### Crystals of space group P-6m2: volume per atom and degree of spin polarisation near the Fermi level

Calculated values of the volume per atom and degree of spin polarisation near the Fermi level are reported here for 7 crystals of space group P-6m2. All calculations used PBE+D3(BJ) as implemented in VASP 6.6.1.

```
crystal    volume per atom (Å³)  degree of spin polarisation (%)
CrWAs2Cl2                17.116                               10
VMoSe4                   19.483                               31
VAlS4                    16.926                               35
FeSbS4                   18.872                               37
MoPF                     14.580                               38
VGaSe2O2                 14.960                               46
VWO4                     11.029                               61
```

As a rule, though not without exception, the crystals with a higher degree of spin polarisation near the Fermi level show a smaller volume per atom. VMoSe4 and CrWAs2Cl2 run against this tendency. The degree of spin polarisation near the Fermi level of VMoSe4 is higher (31 % against 10 %), yet its volume per atom is larger (19.483 Å³ against 17.116 Å³).